### Calculated density and lattice parameter a of crystals of space group P-6m2 that contain sulfur

The table below lists the density and lattice parameter a of 10 crystals of space group P-6m2 that contain sulfur, all calculated with PBE+D3(BJ) in GPAW 26.7.0.

| crystal | density (g/cm³) | a (Å) |
|---|---|---|
| NbPS4 | 3.9 | 3.2347 |
| NbSnS4 | 4.7 | 3.4402 |
| NbV3Se4S4 | 5.2 | 3.2593 |
| NbReMo2S8 | 5.7 | 3.2010 |
| TaSnS4 | 5.8 | 3.4306 |
| GaAuSeS | 6.4 | 3.8868 |
| NbTeS | 6.5 | 3.3867 |
| HfWS4 | 7.0 | 3.3238 |
| TaMoSe2S2 | 7.2 | 3.2894 |
| VReSe2S2 | 7.5 | 3.1718 |

The density and the lattice parameter a show no clear relation to each other here. The 5 crystals that contain niobium have a mean density of 5.2 g/cm³, against 6.8 g/cm³ for the rest. No crystal in the table has a density above that of VReSe2S2, which comes to 7.5 g/cm³, and none falls below that of NbPS4, at 3.9 g/cm³.